### Calculated maximum atomic spin moment, lattice parameter b and volume per atom for crystals of space group P2/c that contain oxygen

Each row is one of 7 crystals of space group P2/c that contain oxygen. The columns give the maximum atomic spin moment, lattice parameter b and volume per atom. These are calculated values, obtained with r2SCAN in the unnamed code.

| crystal | max. spin moment of an atom (μB) | b (Å) | volume per atom (Å³) |
|---|---|---|---|
| DyTaO4 | 4.9 | 5.4717 | 12.345 |
| MnWO4 | 4.3 | 5.7540 | 11.437 |
| GdTaO4 | 6.9 | 5.5143 | 12.629 |
| NbFeO4 | 3.9 | 5.6295 | 10.898 |
| NiWO4 | 1.6 | 5.6605 | 10.599 |
| NbNiO4 | 0.9 | 5.4334 | 10.271 |
| CuWO4 | 0.7 | 5.5121 | 10.859 |

- The largest lattice parameter b belongs to MnWO4 (5.7540 Å). The smallest lattice parameter b belongs to NbNiO4 (5.4334 Å).
- In this table, the maximum atomic spin moment says little about the lattice parameter b.
- Of the crystals listed, 3 contain tungsten. On average their lattice parameter b is 5.6422 Å. The other crystals average 5.5122 Å.